### Calculated distance to the site's neighbours and substitution energy of point defects in crystals that contain nitrogen

The table below lists the distance to the site's neighbours and substitution energy of 9 point defects in crystals that contain nitrogen, as calculated with PBEsol in Quantum ESPRESSO.

| crystal | crystal structure | defect | mean distance to neighbours (Å) | substitution energy (eV) |
|---|---|---|---|---|
| Al2GaN3 | I4/mmm | S-doped, cell of 30 atoms | 2.2718 | 3.7 |
| CaGeN2 | I-42d | Sb-doped, cell of 32 atoms | 2.1211 | 3.1 |
| Ga4As3N | P-43m | Se-doped, cell of 32 atoms | 2.5236 | −0.6 |
| Ga3AlN4 | P-43m | Pb-doped, cell of 32 atoms | 2.2279 | 5.9 |
| WN | WC type | Ru-doped, cell of 36 atoms | 2.3355 | 0.2 |
| Al2PN | R-3m | Si-doped, cell of 28 atoms | 2.4702 | 2.3 |
| Ge2SiN4 | Pm | C-doped, cell of 28 atoms | 1.8474 | 3.5 |
| Ba3LiN | P6_3/mmc | In-doped, cell of 30 atoms | 4.0347 | −0.9 |
| Ti2AlN | P6_3/mmc | In-doped, cell of 32 atoms | 2.9173 | 0.4 |

A higher substitution energy is, for the most part, accompanied by a smaller distance to the site's neighbours. S-doped Al2GaN3 departs from this tendency. Its substitution energy is higher than that of Sb-doped CaGeN2 (3.7 eV against 3.1 eV), yet its distance to the site's neighbours is larger (2.2718 Å against 2.1211 Å).

The comparison of Pb-doped Ga3AlN4 with C-doped Ge2SiN4 likewise departs from the trend. Here Pb-doped Ga3AlN4 exhibits the higher substitution energy (5.9 eV versus 3.5 eV), yet its distance to the site's neighbours of 2.2279 Å is larger than the 1.8474 Å found for C-doped Ge2SiN4. Within this set, the largest distance to the site's neighbours belongs to In-doped Ba3LiN (4.0347 Å), while the smallest distance to the site's neighbours is found for C-doped Ge2SiN4 (1.8474 Å). Only neutral defects are treated here, and their energies are referenced to the pure elements with which atoms are exchanged.